Table of maximum gap near the Fermi level, change in volume per atom and distance to the site's neighbours: point defects in crystals that contain cadmium

I ran PBE calculations in VASP 6.6.1 for 15 point defects in crystals that contain cadmium and collected their maximum gap near the Fermi level, change in volume per atom and distance to the site's neighbours in the table below.

```
crystal      crystal structure                      defect  max. gap near the Fermi level (eV)  change in volume (%)  mean distance to neighbours (Å)
Zn2CdO3                   P3m1  Li-doped, cell of 36 atoms                               0.240                 -0.42                            2.073
Cd4TeSe3                    Cm                      25% Sb                               0.345                  2.00                            2.845
MgCd6Te6Se                  Cm                    8.33% In                               0.436                  1.30                            2.882
CdSe                  wurtzite  Mg-doped, cell of 36 atoms                               0.635                 -0.57                            2.608
Mg2ZnCd3Te6               C222  Ga-doped, cell of 24 atoms                               0.721                  0.01                            2.827
Zn2CdSeS2                   Cm                     12.5% P                               0.960                  0.04                            2.411
Mg2Zn3CdS6                P3m1                     16.7% P                               1.006                  0.30                            2.425
CdS                   wurtzite  Br-doped, cell of 36 atoms                               1.049                  2.45                            2.898
CdZnS2                    P3m1  Hg-doped, cell of 32 atoms                               1.096                  0.21                            2.552
MgCdTe2                   P3m1  Cl-doped, cell of 36 atoms                               1.124                  0.19                            2.870
MgCdSe2                   P3m1                     5.56% P                               1.249                 -0.49                            2.515
MgIn4CdS8                F-43m                    12.5% Zn                               1.291                 -1.60                            2.557
ZnAl4CdO8                F-43m                      25% Ge                               1.710                  5.40                            2.094
ZnCdW2O8                    P2                     6.25% N                               1.762                  1.34                            2.199
CsYCdSe3                  Cmcm                    16.7% Al                               2.096                  0.12                            2.417
```

Of all entries, ZnAl4CdO8 with 25% Ge comes out with the largest change in volume per atom (5.40 %). The smallest change in volume per atom is that of MgIn4CdS8 with 12.5% Zn, at -1.60 %. I see no clear relation between change in volume per atom and distance to the site's neighbours in this table. Among the entries, 3 crystals contain oxygen. Their mean change in volume per atom is 2.11 %, while the others average 0.33 %.